Listed below are the gap between filled and empty levels, maximum atomic spin moment and distance to the site's neighbours of 8 point defects in crystals that contain chlorine. All values were calculated with r2SCAN in VASP.

| crystal | crystal structure | defect | gap between filled and empty levels (eV) | max. spin moment of an atom (μB) | mean distance to neighbours (Å) |
|---|---|---|---|---|---|
| CaCl2 | Pnnm | 12.5% Sb | 1.5 | 0.396 | 2.8996 |
| TlCl | Cmcm | Se-doped, cell of 24 atoms | 0.2 | 0.359 | 3.1234 |
| CdCl2 | – | 25% Sb, sheet | 1.2 | 0.394 | 2.8913 |
| KNa4Cl5 | R-3m | Cd-doped, cell of 30 atoms | 0.5 | 0.369 | 2.9636 |
| Mg4AsBr3Cl2 | P-62m | 12.5% Cu | 0.6 | 0.355 | 2.5916 |
| Li3BrCl2 | Immm | Te-doped, cell of 30 atoms | 1.1 | 0.430 | 2.8201 |
| AcCl3 | P6_3/m | 25% Sr | 0.0 | 0.093 | 3.0560 |
| Rb2SnCl6 | Fm-3m | Al-doped, cell of 36 atoms | 0.0 | 0.114 | 2.3147 |

The maximum atomic spin moment ranges from 0.093 μB for AcCl3 with 25% Sr to 0.430 μB for Te-doped Li3BrCl2. As a tendency, a larger maximum atomic spin moment is found together with a larger gap between filled and empty levels. Compared with Te-doped Li3BrCl2, CaCl2 with 12.5% Sb has the larger gap between filled and empty levels (1.5 eV against 1.1 eV), yet its maximum atomic spin moment is smaller, at 0.396 μB against 0.430 μB.